For this table we took 11 crystals of space group P6_3/m and ran r2SCAN calculations in VASP 6.6.1 to get their band gaps. All the crystal structures had been relaxed beforehand with PBE, and those were the structures the calculations used. Unlike the other columns, the mean atomic mass needed no calculation, since the formula fixed it.

| crystal | band gap (eV) | mean atomic mass (u) |
|---|---|---|
| LaBr3 | 3.6 | 94.66 |
| TlFe3Se3 | 0.0 | 86.98 |
| DyH3O3 | 1.5 | 30.50 |
| Sr3CrN3 | 0.0 | 50.98 |
| TlFe3Te3 | 0.0 | 107.82 |
| YH3O3 | 4.3 | 19.99 |
| Nb3Te4 | 0.0 | 112.73 |
| Sn3N4 | 0.3 | 58.88 |
| LaH3O3 | 4.2 | 27.13 |
| Si3N4 | 4.9 | 20.04 |
| Ge3P4 | 0.0 | 48.83 |

We grouped together the 3 crystals that contain oxygen. Their band gap averaged 3.3 eV, while the other crystals averaged 1.1 eV. When we lined up mean atomic mass against band gap, the crystals with a higher mean atomic mass mostly had a smaller band gap, though not in every case. One exception was LaBr3 against Ge3P4. LaBr3 had the higher mean atomic mass (94.66 u against 48.83 u), yet its band gap was larger, 3.6 eV against 0.0 eV.